Computed density, formation energy, volume per atom and elastic constant C33 of crystals that contain tin

Gathered in the table are 15 crystals that contain tin, together with their density, formation energy, volume per atom and elastic constant C33 as calculated with UPET using PET-MAD-S 1.6.

| crystal | structure | density (g/cm³) | formation energy (eV/atom) | volume per atom (Å³) | C33 (GPa) |
|---|---|---|---|---|---|
| Ge2SnPb5C4 | P3m1 | 8.407 | 1.036 | 22.189 | 55.4 |
| HfSnC2 | P-4m2 | 8.327 | 0.186 | 16.014 | 185.9 |
| GeSn2Pb3 | P3m1 | 7.079 | 0.161 | 36.426 | 66.5 |
| CdSnPbSe3 | P3m1 | 7.035 | -0.580 | 26.562 | 79.5 |
| Ga2CuSnN4 | P-6m2 | 6.511 | 0.075 | 12.041 | 246.6 |
| Si2Sn3Pb3 | P3m1 | 6.416 | 0.239 | 33.449 | 82.4 |
| Sn3N4 | P31c | 5.756 | 0.200 | 16.985 | 187.1 |
| La2SnS2N2 | P-6m2 | 5.665 | -1.015 | 20.462 | 226.2 |
| CdSnSb2 | I-42d | 5.648 | -0.092 | 34.886 | 57.2 |
| GeSn3 | P-4m2 | 5.512 | 0.034 | 32.294 | 61.6 |
| CsSnAs | P6_3mc | 5.002 | -0.486 | 36.134 | 44.5 |
| Si5SnC6 | P3m1 | 4.058 | -0.058 | 11.296 | 479.1 |
| Li2MgGe2Sn | R3m | 3.963 | -0.273 | 21.101 | 91.3 |
| MgSnAsP | R3m | 3.901 | -0.310 | 26.486 | 87.1 |
| NaSnP | P6_3mc | 3.788 | -0.406 | 25.232 | 49.3 |

The highest elastic constant C33 in the set belongs to Si5SnC6 (479.1 GPa), and the lowest to CsSnAs (44.5 GPa). The data suggest that the elastic constant C33 is generally lower in crystals whose volume per atom is larger. A counterexample is provided by Si2Sn3Pb3, whose volume per atom is larger than that of Ge2SnPb5C4 (33.449 Å³ against 22.189 Å³) while its elastic constant C33 is higher (82.4 GPa against 55.4 GPa). The comparison of GeSn2Pb3 with NaSnP also breaks the pattern: with 36.426 Å³ against 25.232 Å³, GeSn2Pb3 has the larger volume per atom of the two, while its elastic constant C33 (66.5 GPa) is higher than that of NaSnP (49.3 GPa). The 3 crystals that contain carbon have a mean elastic constant C33 of 240.1 GPa, compared with 106.6 GPa for the remainder.